## Calculated minimum direct gap and formation energy for a set of crystals that contain caesium

Using r2SCAN within VASP, we calculated the minimum direct gap and formation energy of 9 crystals that contain caesium. The results are collected in the table. The mean atomic mass listed in the table is derived from the composition rather than from the calculations.

```
crystal       structure  minimum direct gap (eV)  formation energy (eV/atom)  mean atomic mass (u)
Cs2SnF6           Fm-3m                    6.686                      -2.998                  55.4
CsLaSi2O6        P4/mmm                    2.141                      -2.572                  42.4
Cs2ClF             R-3m                    5.632                      -2.527                  80.1
Cs3BiCl6          Fm-3m                    4.414                      -1.823                  82.0
Cs2Cd2Br3Cl3       Pmm2                    1.720                      -1.669                  83.7
CsKMgSe2          P-4m2                    2.253                      -1.020                  70.9
CsAgMoS4          F-43m                    2.080                      -0.626                  66.4
CsK2Bi          Heusler                    0.956                      -0.528                 105.0
Cs3Sb             Fm-3m                    1.499                      -0.524                 130.1
```

The minimum direct gap generally runs counter to the formation energy, being smaller in crystals whose formation energy is higher. One departure from the trend concerns Cs3BiCl6 and CsLaSi2O6: the formation energy of Cs3BiCl6 is higher (-1.823 eV/atom versus -2.572 eV/atom), yet its minimum direct gap (4.414 eV) is larger than that of CsLaSi2O6 (2.141 eV). The comparison of CsLaSi2O6 with Cs2ClF is instructive: the formation energy is practically equal (-2.572 eV/atom versus -2.527 eV/atom), while the minimum direct gap differs clearly (2.141 eV versus 5.632 eV). The minimum direct gap ranges from 0.956 eV for CsK2Bi to 6.686 eV for Cs2SnF6.